### Calculated minimum optical phonon frequency and elastic constant C44 of crystals of space group R3m

This table shows the minimum optical phonon frequency and elastic constant C44 of 10 crystals of space group R3m. None of the values is measured: all were calculated in LAMMPS with EAM.

| crystal | min. optical phonon at Γ (cm⁻¹) | C44 (GPa) |
|---|---|---|
| Fe3Ni3Pt | 40 | 45 |
| Fe2Co2Ni | 67 | 42 |
| Fe2CoNi | 78 | 41 |
| Fe2Co2Pd | 62 | 45 |
| Fe2Co2Pt | 52 | 42 |
| CoNi2Cu | 95 | 64 |
| Co2Ni2Pt | 57 | 57 |
| Co2NiPt | 66 | 54 |
| Al2CuAg2 | 51 | 30 |
| Co3Cu2Pt3 | 33 | 49 |

- The minimum optical phonon frequency and the elastic constant C44 seem to vary independently of each other in this table.
- The minimum optical phonon frequency of CoNi2Cu, 95 cm⁻¹, is the highest in the table, while that of Co3Cu2Pt3, 33 cm⁻¹, is the lowest.
- A clear trend appears in Fe2Co2Ni 67 cm⁻¹, Fe2Co2Pd 62 cm⁻¹, Fe2Co2Pt 52 cm⁻¹, where only one element changes down a group: the minimum optical phonon frequency decreases from each crystal to the next.
- Among the crystals, 5 contain platinum. Their mean minimum optical phonon frequency is 50 cm⁻¹, against 71 cm⁻¹ for the other crystals.